### The volume per atom, median optical transition energy, onset of strong absorption and extinction coefficient at 589 nm of crystals that contain germanium

For 14 crystals that contain germanium, the volume per atom, median optical transition energy, onset of strong absorption and extinction coefficient at 589 nm come from calculations with PBEsol in GPAW 26.7.0. The table collects them.

```
crystal           structure  volume per atom (Å³)  median optical transition energy (eV)  onset of absorption above 10 per μm (eV)  extinction coefficient at 589 nm
SiGeO4                  I-4                15.372                                   10.9                                       5.6                              0.00
GeCO4                   I-4                11.014                                   10.4                                       5.4                              0.00
ZnGeO3                  R3c                 9.595                                    8.9                                       3.5                              0.03
Sc2Ge2O7               C2/m                12.516                                    8.5                                       4.6                              0.00
GeSnO4                  I-4                18.679                                    8.3                                       3.5                              0.00
GeSiO3     cubic perovskite                 9.201                                    5.8                                       3.4                              0.00
GeSnO3     cubic perovskite                12.789                                    4.5                                       3.0                              0.00
TiGeO3     cubic perovskite                11.339                                    4.5                                       2.8                              0.06
BeGeP2                I-42d                17.388                                    4.5                                       2.5                              0.12
ZrGeO3     cubic perovskite                13.576                                    4.4                                       2.5                              0.27
ZnCu2GeS4             I-42m                18.305                                    4.1                                       1.5                              0.71
ZnCu2GeS4               I-4                18.307                                    4.0                                       1.5                              0.92
CdGeP2                I-42d                22.166                                    3.5                                       1.7                              1.60
Cu2GeS3                  Cc                18.091                                    2.3                                       1.0                              1.13
```

Of the crystals in the table, 9 contain oxygen. They average 0.04 in extinction coefficient at 589 nm. The remaining crystals average 0.90. In general, a higher extinction coefficient at 589 nm goes with a lower onset of strong absorption. ZnGeO3 and GeSnO3 break the tendency. With 0.03, ZnGeO3 has a higher extinction coefficient at 589 nm than GeSnO3, which has 0.00. Yet the onset of strong absorption of ZnGeO3, 3.5 eV, is higher than that of GeSnO3, 3.0 eV.